# Table of Poisson's ratio and bulk modulus for crystals that contain germanium

The table lists the calculated Poisson's ratio and bulk modulus of 18 crystals that contain germanium. All values were obtained with PET-OMat-S in UPET 0.3.1.

```
crystal	structure	Poisson's ratio	bulk modulus (GPa)
NaGe5	P-42_1m	0.2504	46.2
Co3PtGe4	Pm	0.3131	150.2
MnCrGeP	P3m1	0.2117	113.5
NiPtGe	P3m1	0.3844	143.5
Ag2GeTe3	Cmc2_1	0.3639	39.0
V2GeSn	Pmmm	0.3203	123.2
FeCoRuGe	P3m1	0.3363	195.3
GdHf2Ge2	I4/mmm	0.3241	88.8
NiPtSiGe	Pmm2	0.3623	149.2
CoPdGe2	Pmn2_1	0.3326	137.5
CuGeTeSe	P4/mmm	0.3148	64.6
HfSi4GeC6	P3m1	0.3111	180.2
Cu2GeSe2S	Cmc2_1	0.3145	63.1
Si7Ge	P-43m	0.2163	84.0
Ti3Co3SiGe2	P-62m	0.2871	168.2
Mo6SiGe	F4_132	0.2859	234.1
Ni3PdSi3Ge	Pm	0.3375	147.3
Rb2Ge2I3Cl3	Pmmm	0.2876	21.3
```

The table shows no clear relation between the bulk modulus and the Poisson's ratio. In the table, the Poisson's ratio of NiPtGe (0.3844) is the highest, and that of MnCrGeP (0.2117) the lowest. A mean Poisson's ratio of 0.3614 is found for the 3 crystals that contain nickel, compared with 0.2980 for the rest.